For 8 films with (001) faces, the density of states near the Fermi level, net spin moment per atom and work function were calculated with rev-vdW-DF2, using VASP 6.6.1. The values are collected below. These values rest on structures relaxed earlier with PBEsol.

\begin{tabular}{lrrrrr}
\hline
crystal & crystal structure & film & DOS within 0.2 eV of the Fermi level (states/eV per atom) & net moment per atom (μB) & work function (eV) \\
\hline
CoNi(001) & Fd-3m & 3.5 Å & 1.356 & 1.256 & 5.016 \\
Co3Ni2Pt(001) & – & 10 Å, Co at the surface & 1.338 & 1.179 & 4.975 \\
Co(001) & fcc & 12.1 Å & 1.184 & 1.639 & 4.955 \\
Co2Cu(001) & P2/m & 6.1 Å & 1.042 & 1.132 & 5.132 \\
CrB(001) & Cmcm & 4.3 Å & 0.762 & 0.296 & 4.930 \\
FeB(001) & Pnma & 9.9 Å & 0.705 & 0.757 & 5.023 \\
MnAs(001) & Pnma & 11.9 Å & 0.673 & 0.955 & 4.904 \\
MnB(001) & Pnma & 8.1 Å & 0.671 & 0.755 & 5.062 \\
\hline
\end{tabular}

Sorting by density of states near the Fermi level roughly sorts by net spin moment per atom as well, in the same direction. One case against the tendency: CrB(001) has a density of states near the Fermi level of 0.762 states/eV per atom and MnAs(001) one of 0.673 states/eV per atom, but the net spin moment per atom of CrB(001) (0.296 μB) is smaller than that of MnAs(001) (0.955 μB). Averaged over the 3 crystals that contain boron, the net spin moment per atom is 0.603 μB. Over the rest it is 1.232 μB.